Given below: mean nearest-neighbour distance, density of states near the Fermi level and work function of 9 films that contain tungsten. All values were calculated with r2SCAN+rVV10, using the unnamed plane-wave code.

```
crystal           crystal structure                     film  mean nearest-neighbour distance (Å)  DOS within 0.2 eV of the Fermi level (states/eV per atom)  work function (eV)
RuWO4(100)                        –   10 Å, O at the surface                               1.9152                                                      0.589                 5.7
WMoN2(11-20)                   P3m1                    4.4 Å                               1.9600                                                      0.382                 3.6
Ru3W3S2O10(100)                   –   10 Å, S at the surface                               1.9690                                                      0.223                 5.0
Ru3W3Se2O10(100)                  –  10 Å, Se at the surface                               1.9856                                                      0.273                 4.7
TaWC(11-20)                    P3m1                    9.2 Å                               2.1074                                                      0.590                 4.1
RuWN(100)                    P4/nmm                    7.0 Å                               2.1791                                                      0.613                 4.7
TaWMo(100)                     I4mm                    9.5 Å                               2.6583                                                      0.868                 4.3
NbWMo2(010)                    Cmm2                    9.1 Å                               2.6926                                                      0.741                 4.7
Ta3WMo2(110)                 P4/mmm                    6.8 Å                               2.7497                                                      0.986                 4.8
```

Density of states near the Fermi level and mean nearest-neighbour distance mostly rise together: a higher density of states near the Fermi level usually means a larger mean nearest-neighbour distance. RuWO4(100) and Ru3W3S2O10(100) go against this. RuWO4(100) has the higher density of states near the Fermi level (0.589 states/eV per atom against 0.223 states/eV per atom), yet its mean nearest-neighbour distance is smaller: 1.9152 Å against 1.9690 Å. The mean nearest-neighbour distance is largest for Ta3WMo2(110) (2.7497 Å) and smallest for RuWO4(100) (1.9152 Å).